Below are volume per atom, Fermi velocity and formation energy for 15 crystals that contain nickel, as obtained from calculations with PW91 in SIESTA.

| crystal | structure | volume per atom (Å³) | mean Fermi velocity (×10⁵ m/s) | formation energy (eV/atom) |
|---|---|---|---|---|
| Ni3Pd | Cmmm | 12.0 | 2.394 | 0.0728 |
| NiCu | P4/mmm | 11.3 | 2.825 | 0.0661 |
| Ni2CuIr | Pmmm | 12.1 | 1.946 | 0.0505 |
| FeNi | CsCl type | 11.7 | 2.740 | 0.0437 |
| Fe2Ni | CdI2 type | 11.5 | 3.060 | 0.0267 |
| FeNi | R-3m | 11.3 | 3.464 | −0.0134 |
| Fe2Ni | I4/mmm | 11.6 | 3.652 | −0.0346 |
| FeNi3 | Cmmm | 11.1 | 2.856 | −0.0461 |
| InNiCuPd | F-43m | 14.8 | 6.022 | −0.1553 |
| NiCuPdSn | F-43m | 14.9 | 6.947 | −0.1805 |
| Li2InNi | F-43m | 15.0 | 6.595 | −0.1843 |
| NiAs | NiAs type | 14.8 | 5.149 | −0.1990 |
| ZnNiCuPd | F-43m | 12.9 | 7.092 | −0.2371 |
| AlNiCuPt | F-43m | 13.2 | 6.359 | −0.4374 |
| Al2NiRh | C2/m | 13.6 | 4.193 | −0.5685 |

Ni3Pd has the highest formation energy, at 0.0728 eV/atom. Al2NiRh has the lowest, at −0.5685 eV/atom. The data show a tendency for Fermi velocity to decrease as formation energy increases: entries with a higher formation energy mostly have a lower Fermi velocity. NiCuPdSn and Al2NiRh do not follow this tendency. NiCuPdSn has the higher formation energy (−0.1805 eV/atom against −0.5685 eV/atom), but its Fermi velocity is higher (6.947 ×10⁵ m/s against 4.193 ×10⁵ m/s). Averaged over the 5 entries that contain iron, the formation energy is −0.0047 eV/atom, compared with −0.1773 eV/atom for the rest.